Below are calculated values of the change in volume per atom and distance to the site's neighbours for 15 copper-doped crystals that contain oxygen. The method throughout was PET-OMat-S, run in UPET 0.3.1.

| crystal | crystal structure | defect | change in volume (%) | mean distance to neighbours (Å) |
|---|---|---|---|---|
| MgTiGeO5 | Amm2 | Cu-doped, cell of 48 atoms | 0.5 | 2.190 |
| ZnCdO2 | Pmn2_1 | Cu-doped, cell of 32 atoms | -0.3 | 2.011 |
| La4MgS6O | P6_3mc | Cu-doped, cell of 48 atoms | 0.1 | 2.752 |
| NiO | R-3m | Cu-doped, cell of 28 atoms | 0.1 | 2.131 |
| MgZnO2 | Cm | Cu-doped, cell of 36 atoms | -0.2 | 2.020 |
| FeNi5O6 | C2/m | Cu-doped, cell of 24 atoms | 0.3 | 2.135 |
| MgZnCd2O4 | P3m1 | Cu-doped, cell of 32 atoms | -2.4 | 2.005 |
| Cd2SnO4 | Pbam | Cu-doped, cell of 28 atoms | -1.2 | 2.268 |
| Mg3Zn5O8 | Pm | Cu-doped, cell of 32 atoms | -0.1 | 2.016 |
| Mg2TiGeO6 | R3 | Cu-doped, cell of 40 atoms | 0.0 | 2.150 |
| ZnSnO3 | R3c | Cu-doped, cell of 40 atoms | -0.2 | 2.048 |
| MgZn5O6 | P3m1 | Cu-doped, cell of 36 atoms | -0.2 | 2.015 |
| Sr2NiMoO6 | I4/m | Cu-doped, cell of 40 atoms | 0.1 | 2.090 |
| HfTiNi2O6 | R3 | Cu-doped, cell of 40 atoms | 0.3 | 2.174 |
| MgZn2CdO4 | Pm | Cu-doped, cell of 32 atoms | -2.3 | 2.002 |

Where the distance to the site's neighbours is larger, the change in volume per atom is mostly larger as well, though not in every case. It does not hold for Cu-doped Cd2SnO4 against Cu-doped Sr2NiMoO6: distance to the site's neighbours 2.268 Å against 2.090 Å, but change in volume per atom -1.2 % against 0.1 %, so the change in volume per atom of Cu-doped Cd2SnO4 is smaller. Cu-doped MgZnO2 and Cu-doped MgZn2CdO4 have almost the same distance to the site's neighbours (2.020 Å and 2.002 Å), yet their values of change in volume per atom differ clearly: -0.2 % against -2.3 %. Of the crystals listed, 7 contain zinc. Their mean distance to the site's neighbours is 2.017 Å, whilst the others come to 2.236 Å. For distance to the site's neighbours, the extremes are Cu-doped La4MgS6O at 2.752 Å and Cu-doped MgZn2CdO4 at 2.002 Å, the former being the largest and the latter the smallest in the set.